**Results: degree of spin polarisation near the Fermi level, maximum atomic spin moment and density of states near the Fermi level of crystals of three elements**

This page collects the degree of spin polarisation near the Fermi level, maximum atomic spin moment and density of states near the Fermi level of 12 crystals of three elements, as calculated with WC in SIESTA. For the structures, we used geometries relaxed with r2SCAN. The mean atomic mass depends only on the formula, so it is not an outcome of the calculations.

| crystal | mean atomic mass (u) | degree of spin polarisation (%) | max. spin moment of an atom (μB) | DOS within 0.2 eV of the Fermi level (states/eV per atom) |
|---|---|---|---|---|
| Al4Co2Pt (Cm) | 60 | 33.52 | 0.6 | 0.6 |
| FeNi2Pd (R3m) | 70 | 71.55 | 2.8 | 1.2 |
| V2Zn5Al (C222) | 57 | 53.68 | 2.2 | 0.5 |
| VCdO3 (I4/mcm) | 42 | 63.44 | 0.9 | 0.4 |
| V2Zn5Pt (C222) | 78 | 50.15 | 1.7 | 0.8 |
| V2Zn5In (C222) | 68 | 66.56 | 2.3 | 0.5 |
| NbVO4 (Cmmm) | 35 | 92.23 | 1.7 | 0.7 |
| NiMoO3 (R-3) | 41 | 35.16 | 1.1 | 0.4 |
| MnCdO3 (I4/mcm) | 43 | 96.62 | 2.7 | 0.1 |
| SrRuO3 (I4/mcm) | 47 | 24.07 | 1.2 | 0.5 |
| Al4Co2Ni (Cm) | 41 | 23.74 | 0.5 | 0.5 |
| TiVO3 (cubic perovskite) | 29 | 99.77 | 2.9 | 0.8 |

The degree of spin polarisation near the Fermi level and the maximum atomic spin moment go roughly together in this table, in that a higher degree of spin polarisation near the Fermi level usually comes with a larger maximum atomic spin moment. One exception is VCdO3 against V2Zn5Pt: VCdO3 has the higher degree of spin polarisation near the Fermi level (63.44 % against 50.15 %), yet its maximum atomic spin moment is smaller, at 0.9 μB compared with 1.7 μB. NbVO4 and V2Zn5In go against the tendency as well. With 92.23 %, NbVO4 has the higher degree of spin polarisation near the Fermi level (the figure for V2Zn5In is 66.56 %), but at 1.7 μB its maximum atomic spin moment is smaller than that of V2Zn5In, 2.3 μB.